## Calculation of density, lattice parameter a and density of states near the Fermi level for crystals of space group P-6m2 that contain selenium

Below, 16 crystals of space group P-6m2 that contain selenium are listed together with their density, lattice parameter a and density of states near the Fermi level, which were obtained from rev-vdW-DF2 calculations in CP2K 2026.2. Unlike the other columns, the mean atomic mass follows directly from the formula.

```
crystal     mean atomic mass (u)  density (g/cm³)  a (Å)  DOS within 0.2 eV of the Fermi level (states/eV per atom)
TaPbSe2                   136.52              9.1   3.48                                                        0.4
ZrTaSe2                   107.53              8.2   3.35                                                        1.0
HfTaSe4                   112.55              8.1   3.55                                                        0.5
TaCdSe2                   112.83              7.9   3.41                                                        0.6
TaSeS                      97.33              7.8   3.38                                                        0.8
NbWSe4                     98.77              7.5   3.39                                                        0.5
TaSbSe4                   103.10              6.9   3.58                                                        0.7
ScTaTe2Se2                106.51              6.7   3.80                                                        1.0
WSnSe2S2                   87.44              6.7   3.34                                                        0.3
YTaSe4                     97.62              6.5   3.59                                                        1.1
NbGaTe2Se2                 95.96              6.4   3.69                                                        1.2
NbAlTe2Se2                 88.84              6.0   3.67                                                        1.2
ScNbTe2Se2                 91.83              5.8   3.81                                                        1.0
HgSnSe2                   119.31              5.5   4.30                                                        0.2
GeSnTeSe                   99.48              4.7   3.99                                                        0.1
Rb2HfCdSe4                 97.22              4.7   4.73                                                        0.5
```

A tendency is seen for the lattice parameter a to fall as the density rises: a higher density mostly goes with a smaller lattice parameter a. An exception is found in HfTaSe4 and WSnSe2S2: the density of HfTaSe4 is higher (8.1 g/cm³ against 6.7 g/cm³), yet its lattice parameter a is larger (3.55 Å against 3.34 Å).

The smallest lattice parameter a was calculated for WSnSe2S2 and the largest for Rb2HfCdSe4, with values of 3.34 Å and 4.73 Å respectively. Among the crystals, 8 contain tantalum. Their mean lattice parameter a is 3.52 Å, against 3.87 Å for the remainder.